Computed band gaps for crystals that contain selenium

For 13 crystals that contain selenium we calculated the band gaps with G0W0@PBE, using VASP. The results are collected in the table below. The structures were not relaxed in this step but had already been optimised with PBEsol. Unlike the other columns, the mean atomic mass is obtained from the formula rather than from the calculations. The calculations say nothing about the synthesisability of these crystals, some of which have been proposed only on paper.

```
crystal,band gap (eV),mean atomic mass (u)
InTlTeSe (Ima2),0.930,131.44
PbSe (zinc blende),0.947,143.09
NaSbTeSe (R3m),1.327,87.83
ZnCdSe2 (P3m1),1.593,83.93
NaBiTeSe (R3m),1.743,109.64
Al2GaInSe6 (Pm),1.888,71.23
Al2In2SeS3 (Pm),2.062,57.34
Mg3HgSeS3 (P3m1),2.151,56.08
Cu2Se (Pn-3m),2.194,68.69
Zn4SeS3 (P3m1),2.748,54.58
BaSe (rock salt),3.091,108.15
SiSeS (I2_12_12_1),3.630,46.37
K2Se (antifluorite),3.811,52.39
```

Values of the band gap range from 0.930 eV for InTlTeSe to 3.811 eV for K2Se. In general, the mean atomic mass tends to be lower where the band gap is larger.

The comparison of BaSe with Al2In2SeS3 runs counter to this trend. Although BaSe has the larger band gap of the two (3.091 eV against 2.062 eV), its mean atomic mass is higher (108.15 u against 57.34 u). Crystals that contain tellurium, of which there are 3, show a mean band gap of 1.333 eV, against 2.411 eV for the rest of the table.